Calculated values (PBE, GPAW 26.7.0) of the band gap, electron affinity, surface energy and ionisation energy for 9 films with (11-20) faces that contain oxygen follow.

| crystal | crystal structure | film | band gap (eV) | electron affinity (eV) | surface energy (J/m²) | ionisation energy (eV) |
|---|---|---|---|---|---|---|
| AlGaAg2O4(11-20) | P-3m1 | 7.4 Å | 0.985 | 4.375 | 1.15 | 5.36 |
| AlBiO3(11-20) | R3c | 10.8 Å | 2.367 | 3.349 | 1.09 | 5.72 |
| HfAl2CdO6(11-20) | P-3m1 | 5.1 Å | 2.390 | 3.346 | 1.02 | 5.74 |
| TiZnO3(11-20) | R3c | 10.3 Å | 2.183 | 4.658 | 1.01 | 6.84 |
| LiBiO3(11-20) | R-3c | 5.5 Å | 0.330 | 6.328 | 0.98 | 6.66 |
| Mg2ZnCdO4(11-20) | P3m1 | 8.4 Å | 1.587 | 4.072 | 0.93 | 5.66 |
| CdMoSnO6(11-20) | P312 | 10.7 Å | 1.901 | 5.493 | 0.71 | 7.39 |
| MnZnSO(11-20) | P3m1 | 5.5 Å | 0.626 | 3.932 | 0.45 | 4.56 |
| Cs2O(11-20) | R-3m | 6.4 Å | 0.623 | 1.637 | 0.17 | 2.26 |

Ionisation energy ranges from 2.26 eV for Cs2O(11-20) to 7.39 eV for CdMoSnO6(11-20). Where the ionisation energy is higher, the electron affinity is mostly larger too. The tendency fails for HfAl2CdO6(11-20) and AlGaAg2O4(11-20). Although HfAl2CdO6(11-20) has the higher ionisation energy (5.74 eV against 5.36 eV), its electron affinity is smaller (3.346 eV against 4.375 eV).